Summary of calculated formation energy, volume per atom and density of states near the Fermi level in crystals that contain arsenic

This table covers 9 crystals that contain arsenic. The formation energy, volume per atom and density of states near the Fermi level shown for each were computed with PBEsol, and the runs were done in VASP.

\begin{tabular}{lrrr}
\hline
crystal & formation energy (eV/atom) & volume per atom (Å³) & DOS within 0.2 eV of the Fermi level (states/eV per atom) \\
\hline
Cd2AsI (R-3m) & -0.24 & 26.003 & 0.23 \\
BaCaPd4As4 (I4/mmm) & -0.73 & 19.875 & 0.38 \\
TaSiAs (P3\_212) & -0.32 & 15.320 & 0.44 \\
Ga2BiAs (R3m) & -0.06 & 27.049 & 0.11 \\
SnAsO4 (I-4m2) & -1.33 & 12.973 & 0.15 \\
Lu2BiAs (R-3m) & -1.08 & 25.276 & 0.19 \\
ZnSiAs2 (P4/mmm) & 0.34 & 16.844 & 0.44 \\
Ga3InAsN3 (P3m1) & -0.17 & 14.865 & 0.12 \\
Cu4AsP (P4mm) & -0.02 & 13.132 & 0.32 \\
\hline
\end{tabular}

The volume per atom is largest for Ga2BiAs, with 27.049 Å³, and smallest for SnAsO4, with 12.973 Å³. Knowing the volume per atom of a crystal here tells you little about its density of states near the Fermi level.